# Crystals of space group C2/m that contain oxygen compared by band gap and formation energy

The table below lists the band gap and formation energy of 17 crystals of space group C2/m that contain oxygen, calculated with LDA in Quantum ESPRESSO 7.5. Unlike the other columns, the mean atomic mass is taken from the formula rather than calculated.

| crystal | mean atomic mass (u) | band gap (eV) | formation energy (eV/atom) |
|---|---|---|---|
| Ir3MoO8 | 66.72 | 0.0 | -1.437 |
| TiIr3O8 | 62.71 | 0.0 | -1.699 |
| GaCo2CuO4 | 39.39 | 0.0 | -1.202 |
| Li3AlMo2O6 | 27.97 | 0.0 | -2.540 |
| Ir3RuO8 | 67.14 | 0.0 | -1.244 |
| VIr3O8 | 62.97 | 0.0 | -1.554 |
| Li2CuO2 | 21.88 | 0.2 | -1.495 |
| AgBiO2 | 87.21 | 1.0 | -0.906 |
| AlInCu2O4 | 41.61 | 1.1 | -1.818 |
| Mn2P2O7 | 25.80 | 1.2 | -2.186 |
| V2Cd2O7 | 39.88 | 2.3 | -2.197 |
| Ga2O3 | 37.49 | 2.5 | -2.195 |
| AlGaO3 | 28.94 | 3.4 | -2.804 |
| LiNbO3 | 29.57 | 3.5 | -2.851 |
| Li2TaNbO6 | 38.37 | 3.7 | -2.907 |
| LaYO3 | 55.16 | 3.8 | -3.822 |
| La2AlGaO6 | 47.05 | 3.9 | -3.392 |

At the top of the formation energy range sits AgBiO2 with -0.906 eV/atom. At the bottom is LaYO3 with -3.822 eV/atom. Where band gap is larger, formation energy is usually lower. Compare AgBiO2 with TiIr3O8. The band gap of AgBiO2 is larger (1.0 eV against 0.0 eV), yet its formation energy (-0.906 eV/atom) is higher than that of TiIr3O8 (-1.699 eV/atom). Likewise, AlInCu2O4 shows a larger band gap than Li3AlMo2O6 (1.1 eV vs. 0.0 eV), while its formation energy is higher (-1.818 eV/atom vs. -2.540 eV/atom). Splitting the table, the 4 crystals that contain iridium average -1.484 eV/atom in formation energy, while the remaining ones average -2.332 eV/atom.